## Computed values of density of states near the Fermi level, band gap and mean nearest-neighbour distance in crystals that contain scandium

This table covers 8 crystals that contain scandium. For each crystal it gives density of states near the Fermi level, band gap and mean nearest-neighbour distance. The values come from PBE calculations run in the unnamed plane-wave code.

```json
[
  {"crystal": "La2ScFeO6 (P-6m2)", "DOS within 0.2 eV of the Fermi level (states/eV per atom)": 0.3, "band gap (eV)": 0.00, "mean nearest-neighbour distance (Å)": 2.0827},
  {"crystal": "ScGa5Co (P4/mmm)", "DOS within 0.2 eV of the Fermi level (states/eV per atom)": 0.3, "band gap (eV)": 0.00, "mean nearest-neighbour distance (Å)": 2.5758},
  {"crystal": "Lu3Sc5Te (P-62m)", "DOS within 0.2 eV of the Fermi level (states/eV per atom)": 1.2, "band gap (eV)": 0.00, "mean nearest-neighbour distance (Å)": 3.1150},
  {"crystal": "Sc2VN3 (P-3m1)", "DOS within 0.2 eV of the Fermi level (states/eV per atom)": 0.3, "band gap (eV)": 0.00, "mean nearest-neighbour distance (Å)": 2.1637},
  {"crystal": "ScFeGe (P-62m)", "DOS within 0.2 eV of the Fermi level (states/eV per atom)": 1.0, "band gap (eV)": 0.00, "mean nearest-neighbour distance (Å)": 2.5804},
  {"crystal": "NaY2ScS4 (C2/m)", "DOS within 0.2 eV of the Fermi level (states/eV per atom)": 0.4, "band gap (eV)": 0.00, "mean nearest-neighbour distance (Å)": 2.6980},
  {"crystal": "ScAl (CsCl type)", "DOS within 0.2 eV of the Fermi level (states/eV per atom)": 0.4, "band gap (eV)": 0.00, "mean nearest-neighbour distance (Å)": 2.9277},
  {"crystal": "ScZn2Ru (Heusler)", "DOS within 0.2 eV of the Fermi level (states/eV per atom)": 1.1, "band gap (eV)": 0.00, "mean nearest-neighbour distance (Å)": 2.7218}
]
```

Sorting by density of states near the Fermi level gives a rough picture of the mean nearest-neighbour distance. Crystals with a higher density of states near the Fermi level mostly also have a larger mean nearest-neighbour distance. ScFeGe and ScAl are an example of an exception. Although the density of states near the Fermi level of ScFeGe is higher, at 1.0 states/eV per atom against 0.4 states/eV per atom, its mean nearest-neighbour distance is smaller, at 2.5804 Å against 2.9277 Å. For Lu3Sc5Te, the mean nearest-neighbour distance is 3.1150 Å. No other crystal in the table reaches this value. At the other end, La2ScFeO6 has the smallest mean nearest-neighbour distance, 2.0827 Å.